Calculated values: density and volume per atom of crystals of space group P6/mmm

The following table gives calculated density and volume per atom for 11 crystals of space group P6/mmm. The calculations used PBE as implemented in VASP 6.6.1. The column for mean atomic mass reflects only the formula of each crystal, not any calculated property.

```
crystal	mean atomic mass (u)	density (g/cm³)	volume per atom (Å³)
Sb5Se	114.63	6.5	29.3
Rb2PbS2	88.45	3.0	49.1
Be4Pt2Os	88.06	10.7	13.7
Cu2Ge	66.57	4.3	25.5
RbV2	62.45	3.6	29.0
Hf3H8	49.41	8.3	9.9
SbS5	47.01	3.9	20.0
MgCdS4	44.16	3.0	24.3
Be2Pd	41.48	6.6	10.5
TiAl5	30.46	2.9	17.4
SiB3	15.13	2.9	8.6
```

The volume per atom is largest for Rb2PbS2, with 49.1 Å³, and smallest for SiB3, with 8.6 Å³. A larger volume per atom tends to go with a higher mean atomic mass, although not in every case. One departure from the trend concerns MgCdS4 and Be4Pt2Os. The volume per atom is 24.3 Å³ for MgCdS4 and 13.7 Å³ for Be4Pt2Os, while the mean atomic mass is 44.16 u and 88.06 u respectively, so the mean atomic mass of MgCdS4 is lower. Another counterexample is TiAl5, whose volume per atom is larger than that of Hf3H8 (17.4 Å³ against 9.9 Å³), while its mean atomic mass, at 30.46 u, is lower than the 49.41 u of Hf3H8. Sb5Se and RbV2 have nearly the same volume per atom (29.3 Å³ and 29.0 Å³) but clearly different values of the mean atomic mass, at 114.63 u and 62.45 u.